The following table collects the distance to the site's neighbours and change in volume per atom for 15 point defects in crystals that contain sulfur. Every entry comes from a calculation with SevenNet-0+D3(BJ) in SevenNet.

| crystal | crystal structure | defect | mean distance to neighbours (Å) | change in volume (%) |
|---|---|---|---|---|
| CuInS2 | I-42d | Fe-doped, cell of 32 atoms | 2.27 | −2.4 |
| Sn2SeS3 | P3m1 | 16.7% P | 2.58 | −1.3 |
| Ga4Se3S | P3m1 | Si-doped, cell of 32 atoms | 2.39 | −1.0 |
| GaInS2 | P-3m1 | 12.5% Zn, +0.75% biaxial strain in the (0001) plane | 2.43 | −0.6 |
| BiSb3Te4S2 | R3m | P-doped, cell of 30 atoms | 2.79 | −0.4 |
| Ga3Se2S | P3m1 | P-doped, cell of 36 atoms | 2.37 | −0.3 |
| Ga3InSe2S2 | P3m1 | 16.7% Ge | 2.43 | −0.2 |
| BiSBr | Pnma | Sn-doped, cell of 24 atoms | 2.86 | 0.0 |
| HfTiSn2S8 | P3m1 | In-doped, cell of 36 atoms | 2.61 | 0.2 |
| Sb4Se3S3 | Pm | Cl-doped, cell of 40 atoms | 2.84 | 0.6 |
| ZrHf2Se3S3 | P3m1 | As-doped, cell of 36 atoms | 2.70 | 1.1 |
| TiSn2Se2S4 | Cm | 25% Cl | 2.64 | 1.3 |
| Ga8Se5S3 | P3m1 | Te-doped, cell of 48 atoms | 2.62 | 1.6 |
| ZrHfS4 | C2/m | 25% Bi | 2.70 | 2.0 |
| YBi2SbS6 | Cm | 16.7% Br | 3.18 | 5.8 |

The change in volume per atom ranges from −2.4 % for Fe-doped CuInS2 up to 5.8 % for YBi2SbS6 with 16.7% Br. Now compare distance to the site's neighbours with change in volume per atom. On the whole, the crystals with a larger distance to the site's neighbours are also the ones whose change in volume per atom is larger. An exception appears with Sn-doped BiSBr and Te-doped Ga8Se5S3. Although Sn-doped BiSBr has the larger distance to the site's neighbours (2.86 Å against 2.62 Å), its change in volume per atom of 0.0 % is smaller than the 1.6 % of Te-doped Ga8Se5S3. If we pick out the 3 crystals that contain antimony, their mean change in volume per atom is 2.0 %, compared with 0.0 % for the remaining ones.